Using the unnamed code with PBE, I calculated the maximum atomic spin moment and Fermi velocity of 8 crystals that contain gadolinium, and these are the values. Unlike the other columns, the mean atomic mass follows directly from the formula.

\begin{tabular}{lrrrr}
\hline
crystal & structure & mean atomic mass (u) & max. spin moment of an atom (μB) & mean Fermi velocity (×10⁵ m/s) \\
\hline
EuGdO2 & R3m & 85 & 6.747 & 1.973 \\
GdScSi2 & Amm2 & 65 & 6.992 & 3.435 \\
GdLuIn2 & Heusler & 140 & 7.034 & 4.217 \\
GdYSb2 & R-3m & 122 & 6.951 & 5.345 \\
GdAgHgPt & F-43m & 165 & 6.959 & 6.096 \\
GdCdHgPt & F-43m & 166 & 6.970 & 6.554 \\
GdMgHgPt & F-43m & 144 & 6.968 & 6.584 \\
GdZnHgPt & F-43m & 155 & 6.957 & 6.829 \\
\hline
\end{tabular}

In general, where the mean atomic mass is higher, the Fermi velocity tends to be higher too. This does not hold for GdAgHgPt and GdMgHgPt. With 165 u against 144 u, GdAgHgPt has the higher mean atomic mass, yet its Fermi velocity is lower: 6.096 ×10⁵ m/s against 6.584 ×10⁵ m/s. The Fermi velocity ranges from 1.973 ×10⁵ m/s for EuGdO2 to 6.829 ×10⁵ m/s for GdZnHgPt.